**Transverse speed of sound, longitudinal speed of sound and shear modulus for crystals that contain vanadium: calculated values**

For 9 crystals that contain vanadium, the transverse speed of sound, longitudinal speed of sound and shear modulus were calculated with PET-OMat-S, using UPET 0.3.1, and are collected in the following table.

\begin{tabular}{lrrrr}
\hline
crystal & structure & transverse speed of sound (km/s) & longitudinal speed of sound (km/s) & shear modulus (GPa) \\
\hline
HfVGa4 & Pmmm & 2.3 & 4.38 & 47 \\
Ti2V2SiGe3 & Fmm2 & 3.1 & 5.90 & 59 \\
TaVAl2O8 & Cm & 3.9 & 7.36 & 75 \\
V4Co4Si3Sn & P-43m & 3.7 & 6.74 & 86 \\
V6WN7 & R-3 & 3.6 & 7.33 & 102 \\
V3Cr2N5 & C2/m & 4.3 & 8.17 & 113 \\
Sc5VN6 & P-3m1 & 5.9 & 9.50 & 157 \\
TiVCN & P3m1 & 5.5 & 9.54 & 165 \\
TaNbVC3 & C2/m & 4.4 & 7.51 & 181 \\
\hline
\end{tabular}

- A tendency can be seen for the longitudinal speed of sound to be higher where the transverse speed of sound is higher.
- This does not hold for V4Co4Si3Sn and V6WN7. The transverse speed of sound of V4Co4Si3Sn is higher (3.7 km/s against 3.6 km/s), but its longitudinal speed of sound is lower, at 6.74 km/s against 7.33 km/s.
- The longitudinal speed of sound ranges from 4.38 km/s for HfVGa4 to 9.54 km/s for TiVCN.
- A mean longitudinal speed of sound of 8.63 km/s is found for the 4 crystals that contain nitrogen, compared with 6.38 km/s for the rest.